The table lists the density of states near the Fermi level, work function, net spin moment per atom and surface energy of 6 films with (100) faces. All values were calculated with PBEsol in VASP.

```
crystal	crystal structure	film	DOS within 0.2 eV of the Fermi level (states/eV per atom)	work function (eV)	net moment per atom (μB)	surface energy (J/m²)
MnFe5(100)	C2/m	6.8 Å	1.21	4.34	2.08	3.1
FeCo2Ni2(100)	C2/m	3.5 Å	1.38	4.68	1.57	2.8
FeNi(100)	C2	6.0 Å	1.01	5.02	1.71	2.4
CoRuSiGe(100)	P2_1	9.3 Å	0.60	4.54	0.00	1.8
Mn2CuSn(100)	Ama2	4.3 Å	1.08	4.45	1.77	1.4
Sr2CoCu2S2O2(100)	I4/mmm	5.7 Å	0.33	3.60	0.26	0.9
```

Crystals with a higher density of states near the Fermi level mostly have a higher surface energy. FeCo2Ni2(100) is an exception. Its density of states near the Fermi level is higher than that of MnFe5(100) (1.38 states/eV per atom against 1.21 states/eV per atom). But its surface energy is lower: 2.8 J/m² against 3.1 J/m². The density of states near the Fermi level ranges from 0.33 states/eV per atom for Sr2CoCu2S2O2(100) to 1.38 states/eV per atom for FeCo2Ni2(100). The 3 crystals that contain iron have a mean density of states near the Fermi level of 1.20 states/eV per atom. The others have a mean of 0.67 states/eV per atom.